The table below lists the maximum atomic spin moments of 6 crystals of space group P1, calculated with r2SCAN in VASP. Geometries come from an earlier relaxation with PBE+U. Mean atomic masses were obtained from the formulas, not from the calculations.

```
crystal,mean atomic mass (u),max. spin moment of an atom (μB)
CaMn2Si2O8,25.70,3.73
RbV3P5O19,24.90,1.03
BaCr2Ni2O8,37.44,1.63
V2RhSbO6,42.25,1.88
VAg3IrO5,64.68,1.78
Li5Zr2Co3O10,27.70,2.99
```

No clear connection between maximum atomic spin moment and mean atomic mass appears in these data. Averaged over the 3 crystals that contain vanadium, the maximum atomic spin moment is 1.56 μB, compared with 2.78 μB for the rest. The maximum atomic spin moment ranges from 1.03 μB for RbV3P5O19 to 3.73 μB for CaMn2Si2O8.